# Films with (11-20) faces that contain selenium and their mean nearest-neighbour distance, electron affinity, surface energy and minimum direct gap

For 13 films with (11-20) faces that contain selenium, the table gives mean nearest-neighbour distance, electron affinity, surface energy and minimum direct gap. The values come from r2SCAN calculations run in VASP.

| crystal | crystal structure | film | mean nearest-neighbour distance (Å) | electron affinity (eV) | surface energy (J/m²) | minimum direct gap (eV) |
|---|---|---|---|---|---|---|
| Zn5Te4Se(11-20) | R3m | 4.2 Å | 2.5115 | 2.822 | 0.25 | 2.879 |
| Ca2TeSe(11-20) | R3m | 7.1 Å | 2.8337 | 2.385 | 0.43 | 2.728 |
| Zn2TeSe(11-20) | P3m1 | 6.3 Å | 2.4523 | 3.322 | 0.30 | 2.595 |
| ZnCdTeSe(11-20) | R3m | 4.3 Å | 2.4854 | 3.322 | 0.28 | 2.491 |
| MgSnPbSe3(11-20) | P3m1 | 4.1 Å | 2.6807 | 3.014 | 0.16 | 2.395 |
| LaSeF(11-20) | P6_3/mmc | 4.2 Å | 2.5417 | 3.853 | 0.58 | 2.325 |
| MgPbSe2(11-20) | R-3m | 8.1 Å | 2.6371 | 3.186 | 0.37 | 2.288 |
| ZnCdSe2(11-20) | R3m | 8.3 Å | 2.4644 | 3.978 | 0.33 | 2.034 |
| MgHgSe2(11-20) | R3m | 6.4 Å | 2.5492 | 4.098 | 0.38 | 1.764 |
| MgPbSeS(11-20) | P-6m2 | 9.9 Å | 2.6605 | 3.931 | 0.44 | 1.397 |
| HgSe(11-20) | wurtzite | 6.6 Å | 2.6197 | 4.437 | 0.17 | 1.343 |
| MgCdSe2(11-20) | R-3m | 7.9 Å | 2.5956 | 4.306 | 0.62 | 0.999 |
| NiTeSe(11-20) | P3m1 | 3.7 Å | 2.3633 | 4.555 | 0.38 | 0.640 |

At the top of the range in electron affinity stands NiTeSe(11-20) with 4.555 eV. At the bottom stands Ca2TeSe(11-20) with 2.385 eV. Crystals with a larger electron affinity mostly have a smaller minimum direct gap. The trend does not hold for Zn2TeSe(11-20) and MgSnPbSe3(11-20). Although the electron affinity of Zn2TeSe(11-20) is larger (3.322 eV versus 3.014 eV), its minimum direct gap is larger (2.595 eV versus 2.395 eV).